The minimum direct gap, density and elastic constant C13 given here for 8 crystals of two elements are calculated values (AM05, SIESTA).

| crystal | structure | minimum direct gap (eV) | density (g/cm³) | C13 (GPa) |
|---|---|---|---|---|
| Si3Sn | P-4m2 | 0.5 | 3.57 | 50 |
| NbN | I4_1md | 0.6 | 8.32 | 158 |
| MoN2 | P6_3/mmc | 1.3 | 7.35 | 201 |
| BSb | wurtzite | 1.4 | 6.06 | 22 |
| As2O3 | P-3m1 | 1.5 | 5.60 | 126 |
| WN2 | P6_3/mmc | 1.8 | 12.41 | 220 |
| GaN | wurtzite | 1.9 | 6.04 | 88 |
| La2O3 | P-3m1 | 4.0 | 6.69 | 83 |

With 220 GPa, the elastic constant C13 of WN2 is the highest in the set. With 22 GPa, that of BSb is the lowest. Crystals with a higher density tend to have a higher elastic constant C13, although not without exception. One deviation concerns BSb and As2O3: with 6.06 g/cm³ against 5.60 g/cm³, BSb has the higher density, yet its elastic constant C13, 22 GPa, is lower than the 126 GPa of As2O3. For the 4 crystals that contain nitrogen, the mean elastic constant C13 is 167 GPa. For the remaining crystals it is 70 GPa.